**Table of maximum zone-centre phonon frequency without LO shift and effective hole mass for crystals that contain gallium**

The data set covers 9 crystals that contain gallium. For each of them the maximum zone-centre phonon frequency without LO shift and effective hole mass were calculated in SIESTA with PBE+D3, and the results are listed in the table.

\begin{tabular}{lrrr}
\hline
crystal & structure & max. phonon at Γ, no LO shift (cm⁻¹) & hole mass (mₑ) \\
\hline
GaAs & zinc blende & 262.56 & 0.051 \\
Ga4TeSeS2 & P3m1 & 321.43 & 0.261 \\
GaInS2 & P-6m2 & 336.54 & 0.331 \\
Al2GaAsP2 & I-4m2 & 439.36 & 0.259 \\
GaN & wurtzite & 664.69 & 0.442 \\
GaP & zinc blende & 352.36 & 0.205 \\
GaInS2 & R3m & 325.90 & 0.292 \\
GaBiO3 & R-3c & 665.01 & 0.989 \\
Lu2AlGaO6 & R3 & 684.02 & 2.342 \\
\hline
\end{tabular}

As a rule, though not without exceptions, the crystals whose effective hole mass is larger are also those whose maximum zone-centre phonon frequency without LO shift is higher. One departure from this trend is Ga4TeSeS2: its effective hole mass of 0.261 mₑ is larger than that of GaP (0.205 mₑ), yet its maximum zone-centre phonon frequency without LO shift, 321.43 cm⁻¹, is lower than the 352.36 cm⁻¹ of GaP. Among the crystals listed, the largest effective hole mass belongs to Lu2AlGaO6 (2.342 mₑ) and the smallest effective hole mass to GaAs (0.051 mₑ).